## Data on films with (11-20) faces that contain sulfur: surface energy, ionisation energy and electron affinity

Calculations with r2SCAN in GPAW provided the surface energy, ionisation energy and electron affinity for the 12 films with (11-20) faces that contain sulfur in the following table.

```
crystal           crystal structure    film  surface energy (J/m²)  ionisation energy (eV)  electron affinity (eV)
Hg2TeS(11-20)                   R3m   8.8 Å                   0.11                     5.4                   4.378
CdHgTeS(11-20)                  R3m   8.9 Å                   0.19                     5.6                   4.153
PbS(11-20)                   P6_3mc   4.1 Å                   0.24                     5.1                   2.952
ZnHgTeS(11-20)                 P3m1   6.5 Å                   0.24                     5.8                   4.035
KBiS2(11-20)                   R-3m  12.3 Å                   0.34                     4.6                   2.381
CsLiS(11-20)               P6_3/mmc   6.4 Å                   0.36                     3.8                   1.435
MgHg2S3(11-20)                 P3m1   8.2 Å                   0.36                     6.1                   4.407
Zn2BeSeS2(11-20)               P3m1   5.6 Å                   0.46                     6.2                   3.586
LiCuS(11-20)               P6_3/mmc   7.8 Å                   0.50                     5.5                   2.987
MgCdS2(11-20)                  P3m1   8.2 Å                   0.52                     6.6                   3.625
Pb2TeS(11-20)                  R-3m   6.5 Å                   0.53                     4.5                   4.415
CrCuS2(11-20)                   R3m   6.9 Å                   0.76                     5.2                   4.958
```

At 6.6 eV, the ionisation energy of MgCdS2(11-20) is the highest in the table, while CsLiS(11-20) has the lowest, 3.8 eV. Sorting the entries by electron affinity gives no recognizable pattern in the ionisation energy. Although the electron affinity of MgHg2S3(11-20) (4.407 eV) is close to that of Pb2TeS(11-20) (4.415 eV), their ionisation energy differs clearly, at 6.1 eV and 4.5 eV.